Calculations with PBEsol in VASP 6.6.1 gave the change in volume per atom, distance to the site's neighbours and density of states near the Fermi level of 7 point defects in crystals that contain nickel, which the table reports.

| crystal | crystal structure | defect | change in volume (%) | mean distance to neighbours (Å) | DOS within 0.4 eV of the Fermi level (states/eV per atom) |
|---|---|---|---|---|---|
| Zn6Ni5Au | Pmmm | Pd-doped, cell of 24 atoms | 1.7 | 2.611 | 0.34 |
| HfTi2NiSi4 | Pm | 25% Mn | −2.3 | 2.588 | 0.58 |
| Ni2B | I4/mcm | Pt-doped, cell of 24 atoms | 3.0 | 2.512 | 0.64 |
| NiSi | P2_13 | 6.25% Ga | 0.3 | 2.462 | 0.34 |
| MnFeNi | P3m1 | 11.1% Cr | 0.4 | 2.431 | 1.37 |
| TiNiSi4 | P4/mmm | Cu-doped, cell of 24 atoms | 0.6 | 2.391 | 0.30 |
| NiS | NiAs type | 16.7% P, −1.5% biaxial strain in the (0001) plane | 0.4 | 2.244 | 0.63 |

The table shows no clear relation between the distance to the site's neighbours and the density of states near the Fermi level. A mean density of states near the Fermi level of 0.41 states/eV per atom is found for the 3 crystals that contain silicon, compared with 0.74 states/eV per atom for the rest.